Here we turn to 12 crystals of space group Amm2. Their Fermi velocity and density of states near the Fermi level, as calculated with r2SCAN in GPAW 26.7.0, are listed in the table that follows. The mean atomic mass in the table is not a result of the calculations but follows directly from the formula.

| crystal | mean atomic mass (u) | mean Fermi velocity (×10⁵ m/s) | DOS within 0.2 eV of the Fermi level (states/eV per atom) |
|---|---|---|---|
| ZrNbAu2 | 145 | 2.9 | 1.056 |
| ZrNbPt2 | 144 | 4.0 | 0.542 |
| ZrNbIr2 | 142 | 4.1 | 0.581 |
| YNbCoAu | 109 | 3.9 | 0.457 |
| ZrNbCu2 | 78 | 2.1 | 0.849 |
| ZrNbFe2 | 74 | 2.5 | 1.025 |
| Ca2GeSn | 68 | 4.1 | 0.422 |
| VWB2 | 64 | 4.9 | 0.422 |
| YNiC2 | 43 | 4.0 | 0.277 |
| VMoB2 | 42 | 4.6 | 0.440 |
| VCrB2 | 31 | 3.6 | 0.520 |
| TiVB2 | 30 | 3.8 | 0.449 |

On the whole, crystals with a higher density of states near the Fermi level tend to have a lower Fermi velocity, although the trend is not without exceptions. ZrNbIr2 is one case that doesn't fit. Its density of states near the Fermi level of 0.581 states/eV per atom is higher than the 0.449 states/eV per atom of TiVB2. Its Fermi velocity of 4.1 ×10⁵ m/s is higher than the 3.8 ×10⁵ m/s of TiVB2. Among the crystals, 5 contain zirconium. Their Fermi velocity averages 3.1 ×10⁵ m/s, and that of the others averages 4.1 ×10⁵ m/s.